## Crystals that contain copper: formation energy and mean nearest-neighbour distance

Formation energy and mean nearest-neighbour distance, calculated with MACE-MPA-0 in MACE, for 10 crystals that contain copper. Values are below.

```json
[
  {"crystal": "AlCuAgPt", "structure": "Pmmm", "formation energy (eV/atom)": -0.3793, "mean nearest-neighbour distance (Å)": 2.65},
  {"crystal": "Cu2Pt", "structure": "P2_1/m", "formation energy (eV/atom)": -0.1237, "mean nearest-neighbour distance (Å)": 2.61},
  {"crystal": "Al8Cu2AgPt", "structure": "C222", "formation energy (eV/atom)": -0.2496, "mean nearest-neighbour distance (Å)": 2.60},
  {"crystal": "Al2CuRh", "structure": "P4/mmm", "formation energy (eV/atom)": -0.6575, "mean nearest-neighbour distance (Å)": 2.59},
  {"crystal": "Co10NiCu", "structure": "P3m1", "formation energy (eV/atom)": 0.0192, "mean nearest-neighbour distance (Å)": 2.47},
  {"crystal": "Ti2GaCuS6", "structure": "R3", "formation energy (eV/atom)": -0.8720, "mean nearest-neighbour distance (Å)": 2.35},
  {"crystal": "AlCuS2", "structure": "R3m", "formation energy (eV/atom)": -0.7274, "mean nearest-neighbour distance (Å)": 2.24},
  {"crystal": "CuBiO2", "structure": "P4mm", "formation energy (eV/atom)": -0.8790, "mean nearest-neighbour distance (Å)": 2.12},
  {"crystal": "Cu2PbO2", "structure": "I4_1/amd", "formation energy (eV/atom)": -0.7590, "mean nearest-neighbour distance (Å)": 1.98},
  {"crystal": "ZnCuO2", "structure": "P4/nmm", "formation energy (eV/atom)": -0.8842, "mean nearest-neighbour distance (Å)": 1.97}
]
```

Most crystals here follow one pattern. The higher the formation energy, the larger the mean nearest-neighbour distance. A few break it. One case that does not fit: Co10NiCu against AlCuAgPt. The formation energy of Co10NiCu is higher (0.0192 eV/atom against -0.3793 eV/atom). Its mean nearest-neighbour distance is smaller (2.47 Å against 2.65 Å). Co10NiCu has the highest formation energy in the table, 0.0192 eV/atom. ZnCuO2 has the lowest, -0.8842 eV/atom.